Volume per atom, density and minimum direct gap of crystals that contain indium

This table holds calculated volume per atom, density and minimum direct gap for 12 crystals that contain indium. The method is LDA, and the program is VASP.

```
crystal     structure  volume per atom (Å³)  density (g/cm³)  minimum direct gap (eV)
InO            I4/mmm                  17.6             6.16                     0.69
ScAl2InAs4       P3m1                  24.8             4.29                     0.95
Al2GaInO6          R3                   9.5             5.86                     3.30
AlIn3As4           Cm                  26.1             5.34                     0.16
GaIn2N3        I4/mmm                  11.4             8.31                     1.26
InAlSb2           R3m                  31.1             5.14                     0.47
In2CdS4        spinel                  22.3             5.01                     1.33
AlIn3N4          P3m1                  13.9             6.40                     0.35
Al3InSb4          R3m                  30.0             4.73                     0.84
In2O3             R-3                  13.1             7.02                     1.29
Al2GaInN4         I-4                  11.5             5.30                     2.23
Lu2GaInO6       P-3m1                  12.9             8.12                     1.58
```

Crystals with a larger volume per atom mostly have a lower density. InO and Al2GaInN4 go against this. InO has the larger volume per atom, 17.6 Å³ to 11.5 Å³, while its density of 6.16 g/cm³ is higher than the 5.30 g/cm³ of Al2GaInN4.

InO is denser than Al2GaInN4 despite its larger volume per atom. The whole effect comes from the mean atomic mass, 65.4 u for InO and 36.8 u for Al2GaInN4, because density is that mass over the volume per atom. The density ranges from 4.29 g/cm³ for ScAl2InAs4 up to 8.31 g/cm³ for GaIn2N3.